# Computed maximum zone-centre phonon frequency without LO shift, electronic permittivity and mean nearest-neighbour distance for crystals that contain oxygen

All entries are calculated values: the maximum zone-centre phonon frequency without LO shift, electronic permittivity and mean nearest-neighbour distance of 10 crystals that contain oxygen, computed with PBEsol using VASP.

| crystal | structure | max. phonon at Γ, no LO shift (cm⁻¹) | electronic relative permittivity | mean nearest-neighbour distance (Å) |
|---|---|---|---|---|
| CO2 | C2 | 1291 | 2.800 | 1.3873 |
| Cs2TaNbO6 | Fm-3m | 764 | 7.005 | 2.2185 |
| LiTaO3 | R3c | 907 | 5.189 | 1.9453 |
| SiO2 | P6_322 | 1247 | 2.163 | 1.6144 |
| CO2 | C2/c | 1365 | 3.276 | 1.3733 |
| CO2 | C222_1 | 1257 | 3.241 | 1.3833 |
| Li2NbBiO6 | R-3 | 752 | 6.574 | 1.9723 |
| Y2AlGaO6 | P-6m2 | 810 | 4.040 | 1.9594 |
| SiSn3O8 | Immm | 797 | 4.364 | 1.9046 |
| SrCaTi2O6 | P4mm | 810 | 6.004 | 2.0333 |

A higher maximum zone-centre phonon frequency without LO shift is, for most entries, accompanied by a smaller mean nearest-neighbour distance. One exception concerns Y2AlGaO6 and SiSn3O8. The maximum zone-centre phonon frequency without LO shift is higher for Y2AlGaO6 (810 cm⁻¹) than for SiSn3O8 (797 cm⁻¹), whereas the mean nearest-neighbour distance is larger for Y2AlGaO6 (1.9594 Å) than for SiSn3O8 (1.9046 Å). Cs2TaNbO6 and CO2 (C2/c) mark the two ends of the mean nearest-neighbour distance range, at 2.2185 Å and 1.3733 Å respectively.